**Comparing estimated Vickers hardness and Debye temperature among crystals of space group Cm that contain phosphorus**

The table summarizes PBEsol results from the unnamed code for the estimated Vickers hardness and Debye temperature of 12 crystals of space group Cm that contain phosphorus.

| crystal | estimated Vickers hardness (GPa) | elastic Debye temperature (K) |
|---|---|---|
| In4AsP3 | 4.7 | 278.2 |
| In7AsP6 | 4.7 | 284.9 |
| GaIn2AsP2 | 5.2 | 302.7 |
| Al5InSbAs4P | 5.3 | 338.3 |
| AlGaInAsP2 | 6.0 | 356.5 |
| Al5GaAs3P3 | 6.5 | 427.7 |
| Al4AsP3 | 6.7 | 483.4 |
| Ga3InP4 | 6.8 | 383.8 |
| Ga4AsP3 | 7.6 | 403.8 |
| Ga5BP6 | 9.2 | 482.9 |
| Al2B4Sb2AsP3 | 11.1 | 538.3 |
| B4AsP3 | 23.3 | 927.4 |

Of all entries, B4AsP3 shows the highest Debye temperature, 927.4 K, and In4AsP3 the lowest, 278.2 K. The Debye temperature and the estimated Vickers hardness tend to rise together, with a higher Debye temperature generally accompanied by a higher estimated Vickers hardness. Not every crystal follows this pattern. Compare Al5GaAs3P3 and Ga3InP4, whose Debye temperature values are 427.7 K and 383.8 K, respectively. Although the Debye temperature of Al5GaAs3P3 is higher, its estimated Vickers hardness (6.5 GPa) is lower than that of Ga3InP4 (6.8 GPa). Splitting the table helps here: the 3 crystals that contain boron average 649.5 K in Debye temperature, the remaining ones 362.1 K.